# Summary of band gaps for crystals that contain strontium

Below are the band gaps of 7 crystals that contain strontium, as calculated using PBE in Elk 10.4.9. The geometries used here are those obtained from an earlier relaxation with LDA. The mean atomic mass is not a calculated result: it follows directly from the chemical formula.

```
crystal	structure	band gap (eV)	mean atomic mass (u)
SrPd5	P6/mmm	0.0	103
SrZrN2	R-3m	0.2	52
SrTiO3	cubic perovskite	1.9	37
SrH2	rutile	2.4	30
BaSrO2	R-3m	2.6	64
SrO	P6_3/mmc	2.8	52
SrO	rock salt	3.3	52
```

At the top of the range for band gap is SrO (rock salt), with 3.3 eV. At the bottom is SrPd5, with 0.0 eV. In this table there is no clear relationship between mean atomic mass and band gap.